Calculated lattice parameter c and density for crystals of space group Cmcm that contain arsenic

Below, the lattice parameter c and density of 10 crystals of space group Cmcm that contain arsenic are shown. These values were obtained from r2SCAN calculations in VASP. The mean atomic mass was not calculated here. It is given by the chemical formula alone.

| crystal | c (Å) | mean atomic mass (u) | density (g/cm³) |
|---|---|---|---|
| BaAsF | 4.330 | 77 | 5.341 |
| Na2PdAs2 | 5.679 | 60 | 4.426 |
| K2NiAs2 | 5.738 | 57 | 3.609 |
| K2PdAs2 | 6.012 | 67 | 3.928 |
| K2AgAs | 6.015 | 65 | 3.643 |
| Al3SbAs2 | 6.059 | 59 | 4.913 |
| CrAsO4 | 6.154 | 32 | 4.740 |
| Al3Sb2As | 6.183 | 67 | 5.106 |
| Cs2PdAs2 | 6.401 | 104 | 5.031 |
| Ca4BiAsO | 6.578 | 66 | 4.409 |

The lattice parameter c and the mean atomic mass are not related in any clear way here. For CrAsO4, the lattice parameter c is 6.154 Å, and for Al3Sb2As, 6.183 Å. These are nearly the same. The mean atomic mass values, 32 u and 67 u, are not. At the top of the range in lattice parameter c stands Ca4BiAsO, with 6.578 Å. At the bottom stands BaAsF, with 4.330 Å.